### Computed mean nearest-neighbour distance and formation energy for crystals of space group P3m1 that contain nitrogen

The entries in the table are the mean nearest-neighbour distance and formation energy of 17 crystals of space group P3m1 that contain nitrogen, computed with PET-OMAD-S in UPET.

| crystal | mean nearest-neighbour distance (Å) | formation energy (eV/atom) |
|---|---|---|
| GaB2AsN2 | 1.6545 | -0.271 |
| AlB3As2N2 | 1.7585 | -0.214 |
| ScGaBN3 | 1.7768 | -0.759 |
| GaB3P2N2 | 1.7964 | -0.358 |
| InPN2 | 1.8105 | 0.213 |
| CdSiN2 | 1.8326 | -0.238 |
| Al5GaN6 | 1.8997 | -1.344 |
| Y3Al2BN6 | 1.9158 | -1.031 |
| MgTiAlInN4 | 2.0030 | -0.826 |
| In5BN6 | 2.0092 | 0.101 |
| HgSiAsN | 2.0143 | 0.135 |
| GaIn3N4 | 2.0747 | -0.111 |
| Al5InP3N3 | 2.0778 | -0.527 |
| HfTiVN3 | 2.1139 | -1.663 |
| GaIn3AsN3 | 2.1843 | 0.063 |
| AlSbPN | 2.1912 | -0.029 |
| Al4Ga2As5N | 2.3140 | -0.302 |

The mean nearest-neighbour distance does not follow the formation energy in any recognisable way here. The highest formation energy in the table belongs to InPN2 (0.213 eV/atom), the lowest to HfTiVN3 (-1.663 eV/atom).

Calculations of this kind cannot tell us whether all of these crystals can actually be made, and some of them exist only on paper.